### Table of density and volume per atom for crystals of space group P6_3mc that contain oxygen

We calculated the density and volume per atom of 8 crystals of space group P6_3mc that contain oxygen with PET-OMat-S, using UPET, and list them in the following table. The mean atomic mass was obtained from the formula of each crystal, not calculated.

| crystal | mean atomic mass (u) | density (g/cm³) | volume per atom (Å³) |
|---|---|---|---|
| Li2NbCo3O8 | 29.40 | 5.063 | 9.6 |
| ZnO | 40.69 | 5.450 | 12.4 |
| BaNiO3 | 48.80 | 5.949 | 13.6 |
| SiSn6O8 | 57.89 | 5.057 | 19.0 |
| La4MnS6O | 68.24 | 5.053 | 22.4 |
| La4CdS6O | 73.03 | 5.317 | 22.8 |
| TiGeO4 | 30.75 | 2.206 | 23.1 |
| AlSbO4 | 35.46 | 2.451 | 24.0 |

Crystals with a higher density tend to have a smaller volume per atom. Exceptions exist. One is BaNiO3, whose density of 5.949 g/cm³ is higher than the 5.063 g/cm³ of Li2NbCo3O8, while its volume per atom of 13.6 Å³ is larger than the 9.6 Å³ of Li2NbCo3O8.

Although BaNiO3 has the larger volume per atom, its density exceeds that of Li2NbCo3O8. Its mean atomic mass of 48.80 u, compared with 29.40 u for Li2NbCo3O8, accounts for this. The highest density in the table belongs to BaNiO3 (5.949 g/cm³), the lowest density to TiGeO4 (2.206 g/cm³). Li2NbCo3O8 and SiSn6O8 nearly match in density (5.063 g/cm³, 5.057 g/cm³) but not in volume per atom (9.6 Å³, 19.0 Å³).